Collected below are the Debye temperature and density of 13 crystals that contain aluminium, obtained from PET-MAD-S 1.6 calculations carried out with UPET 0.3.1.

| crystal | structure | elastic Debye temperature (K) | density (g/cm³) |
|---|---|---|---|
| AlIn4BAs5P | Cm | 289.06 | 5.176 |
| ScAlGaN3 | I4mm | 855.55 | 5.225 |
| Al5GaSb2As4 | Pmm2 | 329.56 | 4.153 |
| TiAlN2 | P-4m2 | 749.24 | 3.763 |
| MgAlSe2I | P2/m | 241.90 | 4.031 |
| Mg10Al3Sn | Cm | 377.37 | 2.431 |
| Al3B2AsP4 | R3m | 595.63 | 2.878 |
| AlN | zinc blende | 960.48 | 3.261 |
| AlGaS3 | Cc | 346.47 | 2.925 |
| AlInSbP | Cm | 279.39 | 4.490 |
| NbAl3Cu3Mo | Pm | 427.99 | 6.739 |
| AlGa3F12 | Im-3m | 593.39 | 3.743 |
| AlGaPN | Pc | 544.43 | 3.861 |

The highest density in the table, 6.739 g/cm³, belongs to NbAl3Cu3Mo, whereas Mg10Al3Sn has the lowest, 2.431 g/cm³. Across these crystals, Debye temperature and density appear to vary independently of one another. Despite an almost equal density, 5.176 g/cm³ for AlIn4BAs5P and 5.225 g/cm³ for ScAlGaN3, the two crystals show a distinctly different Debye temperature: 289.06 K and 855.55 K, respectively.

Whether every crystal listed here can actually be made is not something such calculations reveal, and some are known only on paper.